# Calculated values of effective electron mass and band gap for crystals of space group P4mm

We calculated the effective electron mass and band gap of 6 crystals of space group P4mm with PW91 as implemented in SIESTA 5.4.2, and the values are collected in the table. Prior to these calculations, the structures were relaxed with PBEsol. The mean atomic mass was not calculated but followed directly from the formula of each crystal.

| crystal | mean atomic mass (u) | electron mass (mₑ) | band gap (eV) |
|---|---|---|---|
| Sr2ZrHfO6 | 54.09 | 0.6 | 3.43 |
| Cs2LiInCl4 | 66.17 | 0.6 | 3.04 |
| Cs2KLiCl4 | 56.71 | 0.5 | 4.07 |
| Cs2LiAgCl4 | 65.30 | 0.4 | 2.88 |
| Na2Zn2SiSe | 47.30 | 0.2 | 0.36 |
| Na2Zn2SeC | 44.62 | 0.1 | 0.55 |

When the crystals were compared pairwise, the one with the larger band gap usually also had the larger effective electron mass. Compared with Cs2LiInCl4, Cs2KLiCl4 had a larger band gap (4.07 eV against 3.04 eV) but a smaller effective electron mass (0.5 mₑ against 0.6 mₑ), contrary to the trend.